Calculated density of states near the Fermi level and maximum shift of a host atom for tellurium vacancies

Here we collect 17 tellurium vacancies. For each, the density of states near the Fermi level and maximum shift of a host atom were calculated with PBE+D3(BJ), using VASP.

| crystal | crystal structure | defect | DOS within 0.4 eV of the Fermi level (states/eV per atom) | max. shift of a host atom (Å) |
|---|---|---|---|---|
| ZrHf2TeS5 | P3m1 | Te vacancy, cell of 35 atoms | 0.26 | 0.1 |
| ReMoTeS3 | P3m1 | Te vacancy, cell of 23 atoms | 0.28 | 0.1 |
| PtTe2 | CdI2 type | Te vacancy, cell of 26 atoms | 0.42 | 0.2 |
| Sn2Te2SeS | P3m1 | Te vacancy (site 1 of 2), cell of 23 atoms | 0.41 | 0.2 |
| ZrSnTe4 | P3m1 | Te vacancy (site 1 of 4), cell of 23 atoms | 0.58 | 0.3 |
| TiTaTe4 | P-3m1 | Te vacancy (next to 3 Ta), cell of 23 atoms | 0.59 | 0.4 |
| HfSnTe3S | Pm | Te vacancy (site 3 of 3), cell of 23 atoms | 0.32 | 0.3 |
| Zr2TeS3 | P3m1 | Te vacancy, cell of 23 atoms | 0.49 | 0.0 |
| Sn2TeSe2S | P3m1 | Te vacancy, cell of 23 atoms | 0.31 | 0.1 |
| TaTe2 | C2/m | Te vacancy (site 1 of 3), cell of 26 atoms | 0.43 | 0.2 |
| In3Te4 | R-3m | Te vacancy (6-fold site), cell of 27 atoms | 0.30 | 0.2 |
| HfTiTe4 | P-3m1 | Te vacancy (next to 3 Hf), cell of 23 atoms | 0.52 | 0.1 |
| InBi2SbTe6 | R3m | Te vacancy (site 1 of 6), cell of 29 atoms | 0.27 | 0.3 |
| WMo3Te5Se3 | Pm | Te vacancy (site 3 of 5), cell of 23 atoms | 0.41 | 0.1 |
| IrTe2 | CdI2 type | Te vacancy, cell of 26 atoms | 0.54 | 0.1 |
| TiMo3Te4S4 | P3m1 | Te vacancy (site 1 of 4), cell of 35 atoms | 0.31 | 1.4 |
| TaWTeSe3 | P3m1 | Te vacancy, cell of 23 atoms | 0.37 | 0.2 |

We find no clear connection between the density of states near the Fermi level and the maximum shift of a host atom in these crystals. If we separate out the 7 crystals that contain sulfur, their density of states near the Fermi level averages 0.34 states/eV per atom. For the rest, the average is 0.44 states/eV per atom. The highest density of states near the Fermi level in the table belongs to the Te vacancy in TiTaTe4 (0.59 states/eV per atom). The lowest density of states near the Fermi level belongs to the Te vacancy in ZrHf2TeS5 (0.26 states/eV per atom).